### Band gaps of crystals of three elements

We calculated the band gaps of 14 crystals of three elements with rSCAN, running the calculations in GPAW. The table gathers the results. The geometry of each crystal comes from an earlier relaxation with rev-vdW-DF2, a separate method. Note the difference in origin: the mean atomic mass follows from the formula, not from the calculations.

| crystal | structure | band gap (eV) | mean atomic mass (u) |
|---|---|---|---|
| Ga2PCl | R3m | 1.93 | 51 |
| ZrSeS | P3m1 | 0.79 | 67 |
| SiSeBr2 | C2/m | 0.00 | 67 |
| GeSnSe2 | P4mm | 0.19 | 87 |
| SiGe7C8 | P3m1 | 0.00 | 40 |
| MoTeSe | P-3m1 | 0.54 | 101 |
| Zn2GeTe3 | P3m1 | 0.91 | 98 |
| Ga2PBr | R3m | 1.47 | 63 |
| CuSnS2 | P4mm | 0.00 | 62 |
| TiMoS4 | P-6m2 | 0.00 | 45 |
| CuBiH4 | Cmmm | 0.00 | 46 |
| InB7N8 | Amm2 | 0.72 | 19 |
| MoSbS3 | P3m1 | 0.00 | 63 |
| AlB2P3 | Cmcm | 0.67 | 24 |

Plotting mean atomic mass against band gap for these crystals would give no clear trend. A mean band gap of 1.36 eV for the 3 crystals that contain phosphorus stands against 0.29 eV for all the others.